# Computed basal-plane product of resistivity and mean free path, lattice parameter a and basal-plane Drude plasma energy for a set of crystals of the CdI2 type

The entries of the following table give the basal-plane product of resistivity and mean free path, lattice parameter a and basal-plane Drude plasma energy of 6 crystals of the CdI2 type, as computed with LDA in SIESTA 5.4.2.

```
crystal,basal-plane product of resistivity and mean free path (×10⁻¹⁶ Ω m²),a (Å),basal-plane Drude plasma energy (eV)
CuPt2,4.9,2.692,8.247
Al2Cu,8.8,2.799,8.359
TiSe2,25.8,3.477,3.142
TiTe2,17.9,3.683,3.668
PtSe2,25.4,3.751,3.207
PdTe2,11.9,4.026,6.060
```

The basal-plane product of resistivity and mean free path ranges from 4.9 ×10⁻¹⁶ Ω m² for CuPt2 to 25.8 ×10⁻¹⁶ Ω m² for TiSe2. In these crystals, a higher basal-plane Drude plasma energy generally goes along with a smaller basal-plane product of resistivity and mean free path. Comparing Al2Cu with CuPt2 shows a departure from the tendency: Al2Cu has the higher basal-plane Drude plasma energy (8.359 eV versus 8.247 eV) but the larger basal-plane product of resistivity and mean free path (8.8 ×10⁻¹⁶ Ω m² versus 4.9 ×10⁻¹⁶ Ω m²).